# Band gaps for crystals of space group I4_1md

We calculated band gaps for 15 crystals of space group I4_1md. The method was r2SCAN. The program was VASP. The results are listed below. Geometries were taken from a PBE relaxation done beforehand. Mean atomic masses were not calculated by the method. They are taken from the formula.

```json
[
  {"crystal": "YTaO4", "mean atomic mass (u)": 55.64, "band gap (eV)": 3.762},
  {"crystal": "VMoB2", "mean atomic mass (u)": 42.13, "band gap (eV)": 0.000},
  {"crystal": "FeMoB2", "mean atomic mass (u)": 43.35, "band gap (eV)": 0.000},
  {"crystal": "TiTaO4", "mean atomic mass (u)": 48.80, "band gap (eV)": 0.000},
  {"crystal": "NbNO", "mean atomic mass (u)": 40.97, "band gap (eV)": 1.384},
  {"crystal": "HfVO4", "mean atomic mass (u)": 48.90, "band gap (eV)": 0.000},
  {"crystal": "PbCO4", "mean atomic mass (u)": 47.20, "band gap (eV)": 0.279},
  {"crystal": "SiPbO4", "mean atomic mass (u)": 49.88, "band gap (eV)": 0.786},
  {"crystal": "TaBi", "mean atomic mass (u)": 194.96, "band gap (eV)": 0.000},
  {"crystal": "LaPtGe", "mean atomic mass (u)": 135.54, "band gap (eV)": 0.000},
  {"crystal": "HfGeO4", "mean atomic mass (u)": 52.52, "band gap (eV)": 2.360},
  {"crystal": "VSnO4", "mean atomic mass (u)": 38.94, "band gap (eV)": 0.395},
  {"crystal": "GePbO4", "mean atomic mass (u)": 57.30, "band gap (eV)": 0.000},
  {"crystal": "HfSnO4", "mean atomic mass (u)": 60.20, "band gap (eV)": 2.715},
  {"crystal": "LuTaO4", "mean atomic mass (u)": 69.99, "band gap (eV)": 3.799}
]
```

Knowing the mean atomic mass of a crystal here says little about its band gap. For the 11 crystals that contain oxygen, the band gap averages 1.407 eV. For all others it averages 0.000 eV.